For each of 8 films that contain nickel, the table shows the net spin moment per atom and density of states near the Fermi level. These are calculated values (rev-vdW-DF2, VASP). The crystal structures were relaxed beforehand with PBEsol.

| crystal | crystal structure | film | net moment per atom (μB) | DOS within 0.2 eV of the Fermi level (states/eV per atom) |
|---|---|---|---|---|
| NiRh2(110) | – | 8 Å, Ni at the surface | 0.362 | 1.732 |
| NiPt(110) | P4/mmm | 17.1 Å | 0.484 | 1.619 |
| CoNi(001) | Fd-3m | 3.5 Å | 1.256 | 1.356 |
| Co3Ni2Pt(001) | – | 10 Å, Co at the surface | 1.179 | 1.338 |
| CeNi2B2C(100) | I4/mmm | 5.4 Å | 0.128 | 1.289 |
| FeCoNi(11-20) | P3m1 | 6.2 Å | 1.682 | 1.227 |
| Fe3CoNiPd(010) | Amm2 | 7.3 Å | 1.812 | 1.038 |
| MnFeNiPt(110) | P4mm | 11.4 Å | 1.867 | 0.841 |

MnFeNiPt(110) has the largest net spin moment per atom in the table, at 1.867 μB. CeNi2B2C(100) has the smallest net spin moment per atom, at 0.128 μB. Where the density of states near the Fermi level is higher, the net spin moment per atom is usually smaller.

NiPt(110) and CeNi2B2C(100) go against this. NiPt(110) has the higher density of states near the Fermi level (1.619 states/eV per atom against 1.289 states/eV per atom), yet its net spin moment per atom is larger (0.484 μB against 0.128 μB). The mean net spin moment per atom is 1.787 μB among the 3 crystals that contain iron and 0.682 μB among the others.